**Computed maximum shift of a host atom and defect formation energy for a set of boron interstitials**

The 8 boron interstitials considered here were each calculated with PET-MAD-S 1.6, using UPET 0.3.1, and their maximum shift of a host atom and defect formation energy are collected in the table.

| crystal | crystal structure | defect | max. shift of a host atom (Å) | defect formation energy (eV) |
|---|---|---|---|---|
| ZrB2 | P6/mmm | B interstitial, cell of 25 atoms | 0.707 | 5.7 |
| Nb8CN7 | P-3m1 | B interstitial, cell of 33 atoms | 0.354 | 5.1 |
| W3Mo2N5 | Cm | B interstitial, cell of 31 atoms | 0.762 | 3.1 |
| AlNi | CsCl type | B interstitial, cell of 33 atoms | 0.404 | 3.0 |
| MoN | P6_3mc | B interstitial, cell of 33 atoms | 0.260 | 3.0 |
| ZrZn2 | cubic Laves | B interstitial, cell of 25 atoms | 0.574 | 1.3 |
| W2C | P-31m | B interstitial, cell of 28 atoms | 0.100 | 0.9 |
| ScTi2Pt9 | P4/mmm | B interstitial, cell of 25 atoms | 0.169 | 0.7 |

On the whole, a larger maximum shift of a host atom is accompanied by a higher defect formation energy. One departure from the trend concerns the B interstitial in ZrZn2 and the B interstitial in Nb8CN7. With 0.574 Å against 0.354 Å, the B interstitial in ZrZn2 has the larger maximum shift of a host atom, but its defect formation energy (1.3 eV) is lower than that of the B interstitial in Nb8CN7 (5.1 eV). The largest maximum shift of a host atom in the table belongs to the B interstitial in W3Mo2N5, with 0.762 Å. At the other end of the range lies the B interstitial in W2C, with 0.100 Å.